### Computed transverse speed of sound, elastic constant C13 and Young's modulus across crystals that contain mercury

The following table gives transverse speed of sound, elastic constant C13 and Young's modulus for each of 19 crystals that contain mercury, as calculated at the PET-MAD-S 1.6 level in UPET 0.3.1.

```
crystal       structure  transverse speed of sound (km/s)  C13 (GPa)  Young's modulus (GPa)
InHgPt             P3m1                             1.043       85.5                   39.5
Hg5Te4Se            I-4                             1.229       35.8                   31.8
Hg4Te2SeS          P3m1                             1.231       30.9                   31.9
Ag2HgSnSe4        I-42m                             1.276       43.6                   28.5
Hg5SeS4           I-4m2                             1.285       48.2                   34.4
Hg2SeS           P6_3mc                             1.330       36.2                   37.0
Hg4TeSeS2          P3m1                             1.362       32.9                   38.5
Hg3PtTeSe3       P4/mmm                             1.410       44.8                   55.8
MgHgTeSe           P3m1                             1.431       27.3                   31.8
MgHg4S5             I-4                             1.438       50.1                   37.0
Cd2HgSe3           P3m1                             1.508       33.6                   39.0
MgHgTeSe            R3m                             1.588       27.6                   39.0
Zn3Hg3Te4Se2       P3m1                             1.610       30.8                   46.7
HgSnTeS          P4/mmm                             1.717       34.6                   57.0
Mg2Cd4HgSe7         R3m                             1.727       33.2                   42.5
HgPbS2           P4/mmm                             1.742       38.5                   65.3
Cu2HgSnSe4          I-4                             1.742       50.2                   52.3
Mg3Hg2Se5         I-4m2                             1.757       41.3                   43.3
BeHgS2            P-4m2                             2.376       62.6                   86.2
```

The transverse speed of sound ranges from 1.043 km/s for InHgPt to 2.376 km/s for BeHgS2. When the crystals are compared pairwise, the one with the higher transverse speed of sound mostly has the higher Young's modulus too. An exception is found in MgHgTeSe (P3m1) and InHgPt. The transverse speed of sound is 1.431 km/s for MgHgTeSe (P3m1) and 1.043 km/s for InHgPt, so MgHgTeSe (P3m1) has the higher transverse speed of sound, while its Young's modulus, 31.8 GPa, is lower than that of InHgPt, 39.5 GPa.